For 12 crystals that contain copper, the density of states near the Fermi level and density come from calculations with r2SCAN in GPAW 26.7.0. The table collects them. The mean atomic mass is not a result of the calculations. It follows from the formula.

| crystal | structure | DOS within 0.2 eV of the Fermi level (states/eV per atom) | mean atomic mass (u) | density (g/cm³) |
|---|---|---|---|---|
| Al5NiCu | Cm | 0.316 | 37 | 4.3 |
| ZnCu2PbSe4 | I-42m | 0.269 | 89 | 6.2 |
| Al3Cu3Ag2 | C2/m | 0.216 | 61 | 7.1 |
| ZrCu | CsCl type | 1.387 | 77 | 7.5 |
| Hf2ZnCuO6 | R3 | 0.446 | 58 | 8.4 |
| Cu2AgGe | Heusler | 0.228 | 77 | 9.0 |
| NiCu5Sn2 | Pmm2 | 0.328 | 77 | 9.2 |
| CuAg | P4/mmm | 0.280 | 86 | 9.8 |
| Cu5AuSn2 | Amm2 | 0.247 | 94 | 10.3 |
| Cu3Bi | Fm-3m | 0.318 | 100 | 10.4 |
| InCuAgIr | Pmmm | 0.253 | 120 | 12.7 |
| Cu2Pt | P-3m1 | 0.338 | 107 | 13.6 |

In general, a higher mean atomic mass goes with a higher density. ZnCu2PbSe4 and Hf2ZnCuO6 go against this. ZnCu2PbSe4 has a higher mean atomic mass (89 u against 58 u), yet its density is lower (6.2 g/cm³ against 8.4 g/cm³). ZnCu2PbSe4 is less dense than Hf2ZnCuO6, although its atoms are heavier. They take up more room. The volume per atom is 23.9 Å³ for ZnCu2PbSe4 and 11.5 Å³ for Hf2ZnCuO6.